Computed band gap, work function and surface energy for a set of films with (11-20) faces that contain sulfur

The table below lists the band gap, work function and surface energy of 9 films with (11-20) faces that contain sulfur, all calculated with PBE in Quantum ESPRESSO.

```
crystal	crystal structure	film	band gap (eV)	work function (eV)	surface energy (J/m²)
ZrS(11-20)	WC type	8.6 Å	0.0	3.50	1.7
NaCrSeS(11-20)	R3m	3.7 Å	0.0	4.03	0.4
Cd5Se2S3(11-20)	R-3m	5.9 Å	0.0	5.00	0.6
Pb2SeS(11-20)	R-3m	6.5 Å	0.0	4.33	0.5
LiCrSeS(11-20)	R3m	5.4 Å	0.0	4.55	0.8
TaS(11-20)	WC type	6.5 Å	0.0	3.97	1.1
Al2CS(11-20)	R-3m	4.8 Å	0.0	4.05	1.6
ZrTiCS(11-20)	R3m	8.4 Å	0.0	3.44	2.0
Ni2SeS(11-20)	P-6m2	5.4 Å	0.0	5.01	0.4
```

If you sort the table by work function, you will find that a larger work function generally means a lower surface energy. LiCrSeS(11-20) and NaCrSeS(11-20) are an example that does not fit. Although the work function of LiCrSeS(11-20) is larger (4.55 eV, versus 4.03 eV for NaCrSeS(11-20)), its surface energy is higher (0.8 J/m², versus 0.4 J/m²). If we separate out the 5 crystals that contain selenium, their surface energy averages 0.5 J/m², against 1.6 J/m² for the others. NaCrSeS(11-20) and TaS(11-20) have nearly the same work function, 4.03 eV and 3.97 eV, but clearly different values of surface energy: 0.4 J/m² and 1.1 J/m².